Computed maximum gap near the Fermi level, maximum shift of a host atom, defect formation energy and outward shift of the neighbours across point defects in crystals that contain zirconium

This table brings together the maximum gap near the Fermi level, maximum shift of a host atom, defect formation energy and outward shift of the neighbours of 9 point defects in crystals that contain zirconium. The numbers come from calculations with PBEsol in the unnamed code.

```
crystal       crystal structure                                                              defect  max. gap near the Fermi level (eV)  max. shift of a host atom (Å)  defect formation energy (eV)  mean outward shift of neighbours (Å)
Ba2ZrSnO6                 Fm-3m                                 Sn-on-Zr antisite, cell of 40 atoms                                2.94                           0.02                           5.6                                 -0.01
ZrO2                   I4_1/amd                                         O vacancy, cell of 29 atoms                                3.08                           0.05                           1.2                                  0.00
ScZrTaO6                 P4_2nm                                 Sc-on-Zr antisite, cell of 36 atoms                                3.42                           0.06                           2.2                                  0.01
Zr2HfTiO8                 I-42m                           O vacancy (4-fold site), cell of 23 atoms                                2.49                           0.18                           5.7                                 -0.13
ZrHfO4                    P-4m2                                        Zr vacancy, cell of 23 atoms                                3.10                           0.30                          16.5                                  0.06
ZrTi2Pb3O9                   Cm                   Pb-on-Ti antisite (5-fold site), cell of 30 atoms                                2.08                           0.40                           7.6                                  0.16
ZrSeS                         –                                  S vacancy, sheet, cell of 35 atoms                                0.64                           0.40                           2.7                                  0.40
ZrPtSn2Se4S4                  –  Sn-on-Se antisite (next to 2 Sn and 1 Zr), sheet, cell of 36 atoms                                0.39                           0.79                           1.7                                  0.21
ZrHf2Te2S4                    –                                 Hf vacancy, sheet, cell of 35 atoms                                0.51                           0.97                           5.9                                  0.31
```

The largest maximum gap near the Fermi level belongs to the Sc-on-Zr antisite in ScZrTaO6 and the smallest maximum gap near the Fermi level to the Sn-on-Se antisite in ZrPtSn2Se4S4, with 3.42 eV and 0.39 eV respectively. On the whole, the maximum shift of a host atom and the maximum gap near the Fermi level run against each other: where the maximum shift of a host atom is larger, the maximum gap near the Fermi level tends to be smaller.

An exception to this trend shows up with the Sc-on-Zr antisite in ScZrTaO6 and the Sn-on-Zr antisite in Ba2ZrSnO6. Although the Sc-on-Zr antisite in ScZrTaO6 has the larger maximum shift of a host atom of the two (0.06 Å against 0.02 Å), its maximum gap near the Fermi level is larger, at 3.42 eV against 2.94 eV. The 3 crystals that contain sulfur have a mean maximum gap near the Fermi level of 0.51 eV, compared with 2.85 eV for the rest. We consider neutral defects only, with energies given for atoms exchanged with the pure elements.